The mean nearest-neighbour distance, density and formation energy of crystals that contain arsenic from calculation

Here we turn to 7 crystals that contain arsenic. Their mean nearest-neighbour distance, density and formation energy, as listed in the table, come from calculations with r2SCAN performed in the unnamed plane-wave code. It should be kept in mind that calculations like these cannot tell whether all of the crystals can be made. Several exist only on paper.

| crystal | structure | mean nearest-neighbour distance (Å) | density (g/cm³) | formation energy (eV/atom) |
|---|---|---|---|---|
| AlGaIn2AsP3 | P1 | 2.427 | 4.350 | -0.47 |
| AlIn2BiAs2 | Cm | 2.583 | 5.804 | -0.29 |
| Ga3BiAs2 | I-4m2 | 2.525 | 6.138 | -0.25 |
| AlB3As2P2 | R3m | 2.074 | 3.837 | -0.14 |
| GaIn4Bi3As2 | I-4m2 | 2.750 | 6.587 | -0.14 |
| B5As2P2N | R3m | 1.876 | 4.085 | -0.13 |
| Zn4Cu4AsP3 | P-43m | 2.437 | 6.182 | -0.11 |

- Where the mean nearest-neighbour distance is larger, the density is usually higher too.
- Counter to this trend, the mean nearest-neighbour distance of AlIn2BiAs2 (2.583 Å) is larger than that of Zn4Cu4AsP3 (2.437 Å), and yet the density of AlIn2BiAs2 (5.804 g/cm³) is lower than that of Zn4Cu4AsP3 (6.182 g/cm³).
- Of the crystals listed, 4 contain phosphorus. Their mean density is 4.614 g/cm³, against 6.176 g/cm³ for the remainder.